Calculations with revPBE+D3 in SIESTA supplied the mean nearest-neighbour distance, band gap and effective electron mass shown here for 9 crystals that contain oxygen. Only the formula is needed for the mean atomic mass, so it is not a result of the calculations.

```
crystal	structure	mean nearest-neighbour distance (Å)	band gap (eV)	electron mass (mₑ)	mean atomic mass (u)
Li2CO3	P6_3/m	1.54	5.0	1.465	12
MgSiO3	R32	1.86	4.8	0.374	20
Na2CO3	C2/m	1.70	4.2	0.629	18
Al4GeO8	C2/m	1.81	3.7	0.437	24
Sr2CaO3	P-3m1	2.51	3.4	0.523	44
LiO	P6_3/mmc	1.80	2.1	0.937	11
NaInO2	R-3m	2.30	2.0	0.278	42
AlInO3	Cm	1.91	1.9	0.255	38
In4GeO8	C2/m	2.05	0.8	0.196	51
```

Among all entries, Li2CO3 shows the largest effective electron mass (1.465 mₑ) and In4GeO8 the smallest (0.196 mₑ). As a rule, though not always, the entries with a larger effective electron mass show a lower mean atomic mass. Sr2CaO3 and MgSiO3 run against this tendency: Sr2CaO3 has the larger effective electron mass of the two (0.523 mₑ against 0.374 mₑ), yet its mean atomic mass is higher (44 u against 20 u). Mean effective electron mass: 0.243 mₑ for the 3 crystals that contain indium, 0.728 mₑ for the others. Calculated with revPBE+D3, band gaps tend to be smaller than measured ones.